We calculate the band gaps of 6 crystals of space group C222_1 that contain oxygen. We use LDA and run the calculations in VASP 6.6.1. The table below shows the results. All structures are first relaxed with r2SCAN. Only then do we compute the values. The formula fixes the mean atomic mass. The calculations do not produce it.

| crystal | mean atomic mass (u) | band gap (eV) |
|---|---|---|
| SiO2 | 20 | 5.5 |
| SnO2 | 50 | 2.1 |
| SiGeO4 | 27 | 4.3 |
| GeO2 | 35 | 3.4 |
| CO2 | 15 | 6.8 |
| SnSiO4 | 35 | 3.0 |

The band gap and the mean atomic mass tend to move in opposite directions. A larger band gap usually goes with a lower mean atomic mass.

Measured band gaps are usually larger than those calculated with LDA.